Crystals of space group P6_3mc that contain oxygen: volume per atom, formation energy and band gap

The table below lists the volume per atom, formation energy and band gap of 15 crystals of space group P6_3mc that contain oxygen, as calculated with r2SCAN in the unnamed plane-wave code. No calculation enters the mean atomic mass, which is determined by the formula of each crystal.

```
crystal   mean atomic mass (u)  volume per atom (Å³)  formation energy (eV/atom)  band gap (eV)
ZnO                       40.7                 11.80                      -1.627            1.2
MgZn2O3                   33.8                 11.81                      -2.043            1.9
CuCNO                     26.4                 12.21                      -0.172            1.7
SrGeO3                    41.6                 13.13                      -2.354            4.2
Zn2CdO3                   48.5                 13.17                      -1.437            0.5
YAlCO                     36.0                 13.38                      -1.882            1.7
YGaCO                     46.7                 13.67                      -1.549            1.9
CdHClO                    41.2                 15.12                      -1.286            3.1
YInCO                     57.9                 15.68                      -1.350            1.4
SrSnO3                    50.9                 16.50                      -2.200            3.0
CaHgSO                    72.2                 19.86                      -1.578            1.2
SnSiO4                    35.1                 22.20                      -2.142            3.8
La4MnS6O                  68.2                 22.41                      -2.496            2.0
HfSiO4                    45.1                 22.95                      -3.230            5.4
HfGeO4                    52.5                 25.17                      -2.589            5.2
```

Of all entries, the band gap is largest for HfSiO4 and smallest for Zn2CdO3, the values being 5.4 eV and 0.5 eV respectively. A tendency can be seen for the band gap to be smaller in those crystals whose formation energy is higher. One departure from this pattern concerns CdHClO and YAlCO. The formation energy of CdHClO is higher (-1.286 eV/atom against -1.882 eV/atom), while its band gap is larger (3.1 eV against 1.7 eV). CuCNO and ZnO likewise depart from the tendency: CuCNO has the higher formation energy (-0.172 eV/atom against -1.627 eV/atom), but its band gap of 1.7 eV is larger than that of ZnO, which is 1.2 eV. For YAlCO 1.7 eV, YGaCO 1.9 eV, YInCO 1.4 eV, which differ only by one element moving down a group of the periodic table, the band gap changes direction along the series.